## Calculated lattice parameter a and band gap of crystals with the spinel structure

Below are the lattice parameter a and band gap of 9 crystals with the spinel structure. All values come from calculations with WC in SIESTA.

| crystal | a (Å) | band gap (eV) |
|---|---|---|
| Mg2SiO4 | 8.1081 | 4.72 |
| NaTi2O4 | 8.6295 | 0.00 |
| ZnIn2O4 | 8.9749 | 1.21 |
| In2CdO4 | 9.2565 | 0.87 |
| Cr2CuSe4 | 10.3347 | 0.00 |
| V2CuSe4 | 10.3820 | 0.00 |
| Al2CuSe4 | 10.5075 | 0.00 |
| MgSc2S4 | 10.6207 | 1.44 |
| MgIn2S4 | 10.8372 | 1.70 |

Across this set, the band gap does not follow the lattice parameter a in any clear way. On average, the band gap is 2.62 eV for the 3 crystals that contain magnesium and 0.35 eV for the rest.